The mean nearest-neighbour distance and maximum zone-centre phonon frequency without LO shift of 7 crystals that contain phosphorus were calculated with PET-OMat-S in UPET, and the results are collected in the following table. The mean atomic mass is simply obtained from the formula of each crystal, not from the calculations.

| crystal | structure | mean nearest-neighbour distance (Å) | max. phonon at Γ, no LO shift (cm⁻¹) | mean atomic mass (u) |
|---|---|---|---|---|
| Hf2PN | R-3m | 2.3804 | 464.93 | 100 |
| Zn2CdAsP | P4mm | 2.5415 | 240.26 | 70 |
| Si3Pb3P8 | P-6 | 2.3823 | 465.29 | 68 |
| HgSiPN | P3m1 | 2.0004 | 921.19 | 68 |
| AlGa3P4 | P-43m | 2.3818 | 417.83 | 45 |
| Al6PN5 | Cm | 1.9385 | 769.64 | 22 |
| AlPbP | P3m1 | 2.5231 | 440.91 | 88 |

The maximum zone-centre phonon frequency without LO shift and the mean nearest-neighbour distance tend to move in opposite directions: where the maximum zone-centre phonon frequency without LO shift is higher, the mean nearest-neighbour distance is usually smaller. Si3Pb3P8 and Hf2PN go against this tendency. Si3Pb3P8 has the higher maximum zone-centre phonon frequency without LO shift (465.29 cm⁻¹ against 464.93 cm⁻¹), yet its mean nearest-neighbour distance is larger: 2.3823 Å against 2.3804 Å. The maximum zone-centre phonon frequency without LO shift is highest for HgSiPN, at 921.19 cm⁻¹, and lowest for Zn2CdAsP, at 240.26 cm⁻¹. Averaging the maximum zone-centre phonon frequency without LO shift over the 3 crystals that contain nitrogen gives 718.59 cm⁻¹, compared with 391.07 cm⁻¹ for the rest.